## Values of density of states near the Fermi level and formation energy for a set of crystals of space group R-3m

We calculated the density of states near the Fermi level and formation energy for 9 crystals of space group R-3m, using PBE+D3 in CP2K 2026.2, and collected the results in the table that follows. Unlike the other columns, the mean atomic mass needs no calculation. The formula gives it.

| crystal | DOS within 0.2 eV of the Fermi level (states/eV per atom) | formation energy (eV/atom) | mean atomic mass (u) |
|---|---|---|---|
| AlAuBr4 | 1.00 | −0.5090 | 90.6 |
| Ag2PSe | 0.52 | 0.1622 | 81.4 |
| GaAuTe2 | 0.50 | −0.1474 | 130.5 |
| LiIn | 0.45 | −0.2271 | 60.9 |
| Bi3Se4 | 0.40 | −0.3269 | 134.7 |
| LiCu | 0.33 | −0.0897 | 35.2 |
| Lu2BiP | 0.30 | −1.1853 | 147.5 |
| Lu2BiAs | 0.18 | −1.1253 | 158.5 |
| Lu2BiSb | 0.15 | −0.9335 | 170.2 |

The formation energy and the mean atomic mass tend to move in opposite directions in this table. A crystal with a higher formation energy will most often have a lower mean atomic mass. A few may break the pattern. The trend does not hold for every pair. Compare Lu2BiSb with Lu2BiP. The formation energy of Lu2BiSb is −0.9335 eV/atom, that of Lu2BiP is −1.1853 eV/atom. But the mean atomic mass of Lu2BiSb is higher, at 170.2 u against 147.5 u. The values Lu2BiP −1.1853 eV/atom, Lu2BiAs −1.1253 eV/atom, Lu2BiSb −0.9335 eV/atom form a clean series. Only one element changes, from group member to group member. The formation energy goes up at every step. The mean formation energy is −1.0814 eV/atom for the 3 crystals that contain lutetium. It is −0.1897 eV/atom for the others in the table. For Ag2PSe the formation energy is 0.1622 eV/atom. No crystal in the table goes above that. For Lu2BiP it is −1.1853 eV/atom, and none goes below.